Films with (010) faces: work function and density of states near the Fermi level

The table lists the work function and density of states near the Fermi level of 7 films with (010) faces, which we calculate with PBEsol in GPAW with local orbitals. A relaxation with r2SCAN precedes these calculations and fixes the structures.

| crystal | crystal structure | film | work function (eV) | DOS within 0.2 eV of the Fermi level (states/eV per atom) |
|---|---|---|---|---|
| WMoSi3Ge(010) | Amm2 | 9.1 Å | 4.396 | 0.50 |
| MoSiGe(010) | Fdd2 | 4.4 Å | 4.467 | 0.80 |
| W2MoSi4Ge2(010) | C2/m | 9.1 Å | 4.491 | 0.49 |
| TiGe2(010) | Fddd | 10.7 Å | 4.648 | 0.53 |
| MoAsP(010) | Cmc2_1 | 17.2 Å | 4.770 | 0.30 |
| TiPtGe2(010) | Pmc2_1 | 6.4 Å | 4.886 | 0.65 |
| TaNb3O8(010) | Cmmm | 3.5 Å | 5.589 | 0.67 |

In this table, the work function and the density of states near the Fermi level show no clear relation. Averaged over the 3 crystals that contain silicon, the work function comes to 4.451 eV, against 4.973 eV for the rest.